The table lists volume per atom, effective electron mass and formation energy for 6 crystals of space group I4_1/a, calculated with WC in SIESTA.

| crystal | volume per atom (Å³) | electron mass (mₑ) | formation energy (eV/atom) |
|---|---|---|---|
| InAsO4 | 11.096 | 0.166 | -1.304 |
| Li4AsH | 14.998 | 0.305 | -0.560 |
| LiLuF4 | 11.570 | 0.551 | -3.835 |
| SbAsO4 | 12.348 | 0.581 | -1.104 |
| LiYF4 | 11.980 | 0.615 | -3.911 |
| BaMoSe4 | 30.523 | 1.049 | -0.822 |

The formation energy and the volume per atom tend to rise together: a higher formation energy mostly comes with a larger volume per atom. An exception: InAsO4 has a higher formation energy than LiYF4 (-1.304 eV/atom against -3.911 eV/atom), while its volume per atom is smaller (11.096 Å³ against 11.980 Å³). The largest volume per atom belongs to BaMoSe4 (30.523 Å³), the smallest to InAsO4 (11.096 Å³).